Below you will find 10 crystals that contain titanium. Their density and mean nearest-neighbour distance were calculated with PET-OMAD-S, and UPET 0.3.1 was the program used. Keep in mind that the mean atomic mass needs no calculation of this kind, since the formula already fixes it.

| crystal | structure | density (g/cm³) | mean nearest-neighbour distance (Å) | mean atomic mass (u) |
|---|---|---|---|---|
| TiCrC2 | R-3m | 5.75 | 2.059 | 31 |
| Hf3Ti3Mo2N4 | C2 | 9.66 | 2.069 | 77 |
| SrTiO3 | I4/mcm | 5.19 | 2.084 | 37 |
| KLaHfTiO6 | F-43m | 6.53 | 2.131 | 50 |
| TiSiS4 | Cmmm | 3.17 | 2.290 | 34 |
| TiMo2S4 | C2/m | 5.51 | 2.396 | 53 |
| TiNbSi2Ge2 | C2 | 6.36 | 2.578 | 57 |
| Ti3NbSi2Ge2 | Pmmm | 5.99 | 2.598 | 55 |
| TiTaWMo | Cmm2 | 13.20 | 2.698 | 127 |
| Ti2TaBi | P4/mmm | 10.86 | 2.858 | 121 |

The highest density belongs to TiTaWMo, at 13.20 g/cm³. At the other end sits TiSiS4, whose density of 3.17 g/cm³ is the lowest in the table. One trend stands out: when the mean atomic mass is higher, the density is in most cases higher too.

Looking closely, SrTiO3 and TiCrC2 do not fit the pattern. The mean atomic mass is 37 u for SrTiO3 and 31 u for TiCrC2, while the density is 5.19 g/cm³ for SrTiO3 and 5.75 g/cm³ for TiCrC2, so the density of SrTiO3 is lower. The atoms of SrTiO3 are heavier, yet SrTiO3 is the less dense of the two. The reason is that they take up more room: 11.7 Å³ per atom against 8.9 Å³ for TiCrC2. Density is mean atomic mass divided by volume per atom, so the extra volume more than makes up for the extra mass. Of the crystals listed, 3 contain molybdenum. Their mean density is 9.46 g/cm³, while the others have a mean of 6.26 g/cm³.